For 11 manganese-doped crystals that contain oxygen, the distance to the site's neighbours and substitution energy were calculated with PBEsol, using VASP. The results are given in the table below.

```
crystal     crystal structure                                                              defect  mean distance to neighbours (Å)  substitution energy (eV)
Li2TaNbO6                  R3                                          Mn-doped, cell of 40 atoms                           2.1747                       3.1
LiInO2               I4_1/amd                                          Mn-doped, cell of 32 atoms                           2.1766                       2.9
BaTi2As2O              P4/mmm                                          Mn-doped, cell of 24 atoms                           1.9683                       2.1
Li2Cr3TeO8               R-3m                                          Mn-doped, cell of 28 atoms                           2.0297                       0.9
MgZnO2                   P3m1  Mn-doped, +3% biaxial strain in the (0001) plane, cell of 36 atoms                           2.0404                       0.5
RbCuO                  I4/mmm                                          Mn-doped, cell of 36 atoms                           1.8495                       0.2
AlGaCu2O4               P-3m1                                          Mn-doped, cell of 32 atoms                           1.8861                       0.2
NaFeO2               P4_12_12                                          Mn-doped, cell of 32 atoms                           1.8128                      −0.3
Fe3O4                   Fd-3m                                          Mn-doped, cell of 28 atoms                           1.9463                      −0.7
BiFeO3                    R3c                                          Mn-doped, cell of 30 atoms                           1.9587                      −0.9
FeBO3                    R-3c                                          Mn-doped, cell of 40 atoms                           1.9347                      −1.3
```

The distance to the site's neighbours broadly follows the substitution energy: where the substitution energy is higher, the distance to the site's neighbours is mostly larger too. The tendency does not hold for every pair. For Mn-doped RbCuO, the substitution energy is higher than for Mn-doped BiFeO3 (0.2 eV and −0.9 eV), but the distance to the site's neighbours is smaller (1.8495 Å and 1.9587 Å). A further exception is Mn-doped NaFeO2. Its substitution energy of −0.3 eV is higher than the −1.3 eV of Mn-doped FeBO3, yet its distance to the site's neighbours, 1.8128 Å, is smaller than that of Mn-doped FeBO3 (1.9347 Å). The highest substitution energy in the table belongs to Mn-doped Li2TaNbO6, at 3.1 eV, and the lowest to Mn-doped FeBO3, at −1.3 eV. The energies listed are those of neutral defects, with the pure elements as the reservoir for exchanged atoms.